# Computed distance to the site's neighbours and change in volume per atom for point defects in crystals that contain tellurium

The values in the table below are the distance to the site's neighbours and change in volume per atom of 9 point defects in crystals that contain tellurium, calculated with LDA using CP2K 2026.2.

| crystal | crystal structure | defect | mean distance to neighbours (Å) | change in volume (%) |
|---|---|---|---|---|
| Mo4Te7S | P3m1 | 4.76% Cl | 2.44 | -1.1 |
| TiSnTeS3 | P3m1 | 16.7% P, −0.5% biaxial strain in the (0001) plane | 2.64 | -0.1 |
| AgInTe2 | P-4m2 | Ga-doped, cell of 32 atoms | 2.65 | -1.2 |
| Sb4Te5Se | R3m | 6.67% As | 2.74 | -1.8 |
| Pb2Bi2Te5 | P-3m1 | 25% Ga | 2.78 | -2.9 |
| Mo2TeSe2S | P3m1 | I-doped, +1.5% biaxial strain in the (0001) plane, cell of 24 atoms | 2.79 | -0.1 |
| Sb2Te2Se | R-3m | Br-doped, cell of 35 atoms | 3.06 | 0.1 |
| As2Te3 | C2/m | I-doped, cell of 30 atoms | 3.16 | 0.3 |
| Sb2Te3 | R-3m | I-doped, cell of 35 atoms | 3.21 | 0.7 |

The change in volume per atom and the distance to the site's neighbours broadly go together here, so that a larger change in volume per atom usually comes with a larger distance to the site's neighbours. Not every pair fits, though. Mo4Te7S with 4.76% Cl has a change in volume per atom of -1.1 % and Pb2Bi2Te5 with 25% Ga one of -2.9 %, so Mo4Te7S with 4.76% Cl is the one with the larger change in volume per atom, and still its distance to the site's neighbours of 2.44 Å is smaller than the 2.78 Å of Pb2Bi2Te5 with 25% Ga. If you separate out the 3 crystals that contain sulfur, their mean distance to the site's neighbours is 2.62 Å, against 2.93 Å for the remaining ones. No crystal in the table has a distance to the site's neighbours above that of I-doped Sb2Te3, which is 3.21 Å, or below that of Mo4Te7S with 4.76% Cl, which is 2.44 Å.